The table below lists the lattice parameter a, transverse speed of sound and elastic constant C44 of 8 crystals of space group P31m that contain nitrogen, as calculated with PET-OMat-S in UPET.

\begin{tabular}{lrrr}
\hline
crystal & a (Å) & transverse speed of sound (km/s) & C44 (GPa) \\
\hline
In6AsN5 & 6.42 & 2.640 & 37.7 \\
Y3Al2InN6 & 6.19 & 3.093 & 48.1 \\
Y3AlIn2N6 & 6.33 & 2.941 & 51.6 \\
ScIn5N6 & 6.19 & 2.965 & 51.8 \\
Ga6AsN5 & 5.82 & 3.802 & 72.9 \\
Al6AsN5 & 5.68 & 5.118 & 88.2 \\
Al5GaN6 & 5.44 & 5.740 & 109.8 \\
Sc5AlN6 & 6.33 & 4.511 & 124.7 \\
\hline
\end{tabular}

The smallest lattice parameter a is obtained for Al5GaN6, with 5.44 Å, and the largest for In6AsN5, with 6.42 Å. For most entries, a higher transverse speed of sound is accompanied by a smaller lattice parameter a. An exception is found in Sc5AlN6 and Y3Al2InN6: Sc5AlN6 has the higher transverse speed of sound of the two (4.511 km/s against 3.093 km/s), yet its lattice parameter a is larger than that of Y3Al2InN6 (6.33 Å against 6.19 Å). Along Al6AsN5 5.68 Å, Ga6AsN5 5.82 Å, In6AsN5 6.42 Å, where only one element moves down its group, each step is accompanied by a rise in the lattice parameter a.